**Calculated volume per atom and band gap of crystals that contain copper**

The table below lists the volume per atom and band gap of 10 crystals that contain copper, as calculated with HSE06 in VASP.

\begin{tabular}{lrrr}
\hline
crystal & structure & volume per atom (Å³) & band gap (eV) \\
\hline
ZnCuAgSnS4 & I-4 & 21.627 & 1.26 \\
Cu3P & ReO3 type & 21.285 & 1.45 \\
Zn2InCuS4 & I-42m & 20.699 & 2.09 \\
Cu2ZnSnS4 & I-42m & 20.107 & 1.32 \\
Cu2SiSeS2 & Imm2 & 18.856 & 1.37 \\
CuBiO2 & R-3m & 17.194 & 1.74 \\
YCu3Bi2O6 & C2/m & 16.486 & 2.86 \\
Be2GaCuS4 & I-42m & 16.464 & 3.42 \\
BaLiCuO2 & Imma & 16.260 & 3.49 \\
Sc4CuAg3O8 & R-3m & 13.676 & 3.43 \\
\hline
\end{tabular}

For most pairs of crystals in the table, the one with the larger band gap has the smaller volume per atom. The tendency does not hold for Cu3P and Cu2ZnSnS4. With a band gap of 1.45 eV, Cu3P exceeds Cu2ZnSnS4 (1.32 eV) in this respect, but its volume per atom of 21.285 Å³ is larger than that of Cu2ZnSnS4, which is 20.107 Å³. Zn2InCuS4 and Cu2SiSeS2 likewise depart from the tendency: Zn2InCuS4 has the larger band gap (2.09 eV against 1.37 eV), but its volume per atom of 20.699 Å³ is larger than that of Cu2SiSeS2, which is 18.856 Å³. The largest band gap in the table belongs to BaLiCuO2 (3.49 eV), the smallest to ZnCuAgSnS4 (1.26 eV). Of the crystals listed, 4 contain oxygen. Their band gap averages 2.88 eV, while the remaining crystals average 1.82 eV.